The table below collects the substitution energy and change in volume per atom of 12 mercury-doped crystals, all of which were calculated at the PET-OMat-S level with UPET.

```
crystal  crystal structure                                                                defect  substitution energy (eV)  change in volume (%)
LuAl3O6                 R3                                            Hg-doped, cell of 40 atoms                     8.025                   2.3
Al4C3                 R-3m                                            Hg-doped, cell of 28 atoms                     5.298                   3.5
Al2GaN3             Cmc2_1                                            Hg-doped, cell of 24 atoms                     5.032                   3.8
AlGa2N3             P6_3mc                                            Hg-doped, cell of 36 atoms                     4.713                   2.6
ScAlCl6                R-3                                            Hg-doped, cell of 32 atoms                     4.573                   5.0
Sr3CdF8              Pm-3m                                            Hg-doped, cell of 48 atoms                     2.257                   0.6
TaNbAl6             P4/mmm                                            Hg-doped, cell of 32 atoms                     1.523                   1.5
Ga2Te5                I4/m                                            Hg-doped, cell of 56 atoms                     0.864                   0.1
TiNbAlC              P-6m2                                            Hg-doped, cell of 32 atoms                     0.630                   0.8
Al3Cu2               P-3m1  Hg-doped, +1.6% biaxial strain in the (0001) plane, cell of 45 atoms                     0.544                   0.5
Zn2Al5                C2/m                                            Hg-doped, cell of 35 atoms                     0.469                   1.7
AuPt               WC type                                            Hg-doped, cell of 36 atoms                     0.012                   0.4
```

Of the crystals in the table, Hg-doped LuAl3O6 has the highest substitution energy, at 8.025 eV, while Hg-doped AuPt has the lowest, at 0.012 eV. The data suggest that the change in volume per atom is generally larger in crystals whose substitution energy is higher. One pair that goes against it is Hg-doped LuAl3O6 and Hg-doped ScAlCl6. Although Hg-doped LuAl3O6 has the higher substitution energy, 8.025 eV compared with 4.573 eV, its change in volume per atom of 2.3 % is smaller than the 5.0 % of Hg-doped ScAlCl6. Averaged over the 9 crystals that contain aluminium, the substitution energy is 3.423 eV, while the other crystals average 1.044 eV.

The defects are neutral, and their energies refer to atoms exchanged with the pure elements.